## Crystals that contain sulfur and their minimum direct gap, maximum zone-centre phonon frequency without LO shift and Young's modulus

This table collects calculated minimum direct gap, maximum zone-centre phonon frequency without LO shift and Young's modulus for 9 crystals that contain sulfur, obtained with PBE as implemented in VASP 6.6.1.

```
crystal     structure  minimum direct gap (eV)  max. phonon at Γ, no LO shift (cm⁻¹)  Young's modulus (GPa)
Pb5SeS4          Immm                     0.47                                   217                  73.65
BaTiSO2            Pm                     1.76                                   752                  73.31
Zn2CdTeS2        Imm2                     0.61                                   279                  57.54
GeSnS2             Cm                     0.28                                   237                  53.73
Mg3Cd3SeS5       P3m1                     1.65                                   367                  47.69
Mg3Te2S         I-4m2                     2.03                                   309                  37.65
LaYS3            P3m1                     2.25                                   279                  36.80
Ca2SeS          P-6m2                     2.80                                   220                  35.34
K5PS4Cl2         Amm2                     2.87                                   519                  16.47
```

Of all entries, K5PS4Cl2 has the largest minimum direct gap (2.87 eV) and GeSnS2 the smallest (0.28 eV). In general, a larger minimum direct gap goes with a lower Young's modulus in this table, though not in every case. This does not hold for BaTiSO2 and GeSnS2. The minimum direct gap of BaTiSO2 is larger (1.76 eV against 0.28 eV), while its Young's modulus is higher (73.31 GPa against 53.73 GPa).